## Calculated density and mean nearest-neighbour distance of crystals with the half-Heusler structure that contain bismuth

We calculated the density and mean nearest-neighbour distance of 12 crystals with the half-Heusler structure that contain bismuth with SevenNet-l3i5, using SevenNet 0.13.0, and the results are collected in the following table.

| crystal | density (g/cm³) | mean nearest-neighbour distance (Å) |
|---|---|---|
| MgNiBi | 7.9 | 2.72 |
| ScNiBi | 8.5 | 2.71 |
| YNiBi | 8.6 | 2.81 |
| YPdBi | 8.8 | 2.92 |
| NdPdBi | 9.4 | 2.97 |
| TiCoBi | 9.5 | 2.62 |
| VFeBi | 10.1 | 2.56 |
| DyPdBi | 10.4 | 2.91 |
| YbPdBi | 10.4 | 2.93 |
| LuNiBi | 11.2 | 2.77 |
| HoPtBi | 12.4 | 2.91 |
| LuPtBi | 12.9 | 2.89 |

In the present data, the density gives no reliable indication of the mean nearest-neighbour distance.